Calculated distance to the site's neighbours and change in volume per atom for point defects in crystals that contain tungsten

The table gives distance to the site's neighbours and change in volume per atom for 13 point defects in crystals that contain tungsten, calculated with PET-OMat-S+D3(BJ) in UPET 0.3.1.

| crystal | crystal structure | defect | mean distance to neighbours (Å) | change in volume (%) |
|---|---|---|---|---|
| WMoTeSe3 | P3m1 | 16.7% P | 2.4462 | −1.2 |
| W2Mo2TeSe7 | Cm | As-doped, cell of 48 atoms | 2.5726 | −0.8 |
| WSe2 | P6_3/mmc | Ni-doped, cell of 54 atoms | 2.4867 | −0.3 |
| W2TeSe3 | P3m1 | 8.33% As | 2.5661 | −0.3 |
| WSeS | P6_3mc | Re-doped, cell of 24 atoms | 2.4635 | −0.3 |
| WTeSe | P-6m2 | Mo-doped, cell of 24 atoms | 2.7041 | −0.2 |
| WMoSe4 | P-6m2 | 25% Cl, +0.75% biaxial strain in the (0001) plane | 2.5870 | 0.4 |
| WMo2Se3S3 | Cm | Sb-doped, cell of 27 atoms | 2.7498 | 0.6 |
| WS2 | P6_3/mmc | 6.25% Br, +2.4% biaxial strain in the (0001) plane | 2.6195 | 0.7 |
| HfWO5 | Pmm2 | 5% N | 1.7913 | 0.7 |
| W4TeSe7 | P3m1 | Sb-doped, cell of 36 atoms | 2.7447 | 0.7 |
| WMoSe2S2 | P-6m2 | Sb-doped, cell of 24 atoms | 2.5571 | 3.3 |
| W2SeS3 | Pmm2 | 12.5% Sb | 2.5552 | 3.3 |

Of all entries, Sb-doped WMo2Se3S3 has the largest distance to the site's neighbours (2.7498 Å) and HfWO5 with 5% N the smallest (1.7913 Å). Change in volume per atom and distance to the site's neighbours show no clear relation in this table.